I computed the band gap, electron affinity, surface energy and ionisation energy for 12 films with (100) faces with PBE, using SIESTA 5.4.2, and collect the results in the following table.

| crystal | crystal structure | film | band gap (eV) | electron affinity (eV) | surface energy (J/m²) | ionisation energy (eV) |
|---|---|---|---|---|---|---|
| Nb2S5(100) | C2 | 7.8 Å | 0.95 | 5.2 | 0.05 | 6.1 |
| Ca2As(100) | I4/mmm | 4.6 Å | 0.45 | 0.8 | 0.58 | 1.2 |
| HfO2(100) | P4_2/nmc | 3.6 Å | 3.92 | 2.2 | 0.92 | 6.1 |
| MgZnO2(100) | Ama2 | 11.5 Å | 1.90 | 3.5 | 1.42 | 5.4 |
| ScGaO3(100) | C2/m | 6.3 Å | 3.55 | 3.0 | 0.54 | 6.5 |
| Ga3In2As5(100) | Imm2 | 4.2 Å | 1.64 | 3.4 | 0.42 | 5.1 |
| CsNa2BO3(100) | Pmmn | 5.9 Å | 1.95 | 0.4 | 0.48 | 2.3 |
| Ga2InBi3(100) | I-4m2 | 4.6 Å | 0.61 | 3.5 | 0.27 | 4.2 |
| GeSe2(100) | Fdd2 | 9.8 Å | 1.16 | 4.1 | 0.27 | 5.3 |
| Al2SbAs(100) | P-4m2 | 10.6 Å | 0.49 | 4.2 | 0.64 | 4.7 |
| Si2CN4(100) | Aea2 | 13.8 Å | 3.67 | 2.9 | 1.25 | 6.6 |
| GeO2(100) | P4_12_12 | 5.0 Å | 3.23 | 5.0 | 0.45 | 8.2 |

Among these crystals, the ionisation energy of GeO2(100) is highest, at 8.2 eV, while that of Ca2As(100) is lowest, at 1.2 eV. Crystals with a higher ionisation energy mostly have a larger band gap as well. The tendency does not hold for Nb2S5(100) and CsNa2BO3(100): although the ionisation energy of Nb2S5(100) (6.1 eV) is higher than that of CsNa2BO3(100) (2.3 eV), the band gap of Nb2S5(100) (0.95 eV) is smaller than that of CsNa2BO3(100) (1.95 eV). The 3 crystals that contain arsenic have a mean ionisation energy of 3.7 eV. For the others the mean is 5.6 eV.